This table contains 8 crystals that contain molybdenum with their formation energy and mean nearest-neighbour distance, calculated with PET-OMat-S in UPET 0.3.1.

```
crystal     structure  formation energy (eV/atom)  mean nearest-neighbour distance (Å)
NbMo3          P2_1/m                       0.273                                2.647
TaW4Mo3            Pm                       0.100                                2.616
W7Mo             C2/m                      -0.005                                2.756
LaMo2B2        I4/mmm                      -0.101                                2.458
Ta2NbCo8Mo       P3m1                      -0.143                                2.478
WMoSi2Ge2        Amm2                      -0.186                                2.650
ZrMoSi3Ge        Amm2                      -0.309                                2.699
AgMo6S8           R-3                      -0.663                                2.419
```

Mean nearest-neighbour distance ranges from 2.419 Å for AgMo6S8 to 2.756 Å for W7Mo. Mean nearest-neighbour distance and formation energy show no clear relation in this table. NbMo3 and WMoSi2Ge2 have nearly the same mean nearest-neighbour distance (2.647 Å and 2.650 Å) but clearly different formation energy (0.273 eV/atom and -0.186 eV/atom).